The table lists the maximum zone-centre phonon frequency without LO shift, volume per atom and minimum optical phonon frequency of 11 crystals that contain silicon. All values come from calculations with PET-MAD-S 1.6 in UPET.

```
crystal             max. phonon at Γ, no LO shift (cm⁻¹)  volume per atom (Å³)  min. optical phonon at Γ (cm⁻¹)
ZrHf2NbSi4 (Pmm2)                                    374                 17.38                              -49
LaRh3Si2 (P6/mmm)                                    377                 16.65                               63
SiPbAs2 (I-42d)                                      397                 25.49                               31
Ta2Mo2Si7Ge (P4mm)                                   407                 13.95                               86
ZrTi2VSi4 (Pmm2)                                     413                 15.34                               18
TiSi2 (Fddd)                                         426                 13.85                              201
Ti2SiGe (P2_1/m)                                     439                 15.41                               86
Si5Sn6C (P3m1)                                       580                 25.47                               13
TaSiC2 (R-3m)                                        817                  9.85                              142
Si3GeC4 (Pmm2)                                       842                 10.74                              216
SiGe5N8 (F-43m)                                      879                  9.58                              153
```

In most pairs of crystals, the one with the larger volume per atom has the lower maximum zone-centre phonon frequency without LO shift. Against the trend, the maximum zone-centre phonon frequency without LO shift of Si5Sn6C is higher than that of Ta2Mo2Si7Ge, 580 cm⁻¹ against 407 cm⁻¹, although its volume per atom is larger, 25.47 Å³ against 13.95 Å³.

The table lists imaginary frequencies as negative numbers. Any such entry means that the structure is unstable in this form.